Here 14 crystals of space group Amm2 appear with their mean nearest-neighbour distance and density of states near the Fermi level, each computed with vdW-DF-C09 using SIESTA.

| crystal | mean nearest-neighbour distance (Å) | DOS within 0.2 eV of the Fermi level (states/eV per atom) |
|---|---|---|
| AuBiS2 | 2.65 | 0.217 |
| NbMoO5 | 1.90 | 0.342 |
| CdNiO4 | 1.95 | 0.499 |
| SrHfPt2 | 2.78 | 0.497 |
| In2Cu3Ge | 2.64 | 0.344 |
| WMoO5 | 1.90 | 0.290 |
| Y3Sc3FeSb2 | 2.86 | 1.006 |
| HfTi3CN3 | 2.13 | 0.359 |
| In2Cu3Bi | 2.65 | 0.339 |
| In2Cu3Ag | 2.66 | 0.248 |
| Y2Mg3Cd5 | 2.82 | 0.540 |
| CuBiS2 | 2.50 | 0.248 |
| VMoO5 | 1.86 | 0.399 |
| In2Cu3Sb | 2.65 | 0.336 |

- The table reveals no clear link between the mean nearest-neighbour distance and the density of states near the Fermi level.
- Y3Sc3FeSb2 has the highest density of states near the Fermi level in the table, 1.006 states/eV per atom, and AuBiS2 the lowest, 0.217 states/eV per atom.
- Of the crystals, 3 contain bismuth. Their mean density of states near the Fermi level is 0.268 states/eV per atom, compared with 0.442 states/eV per atom for the rest.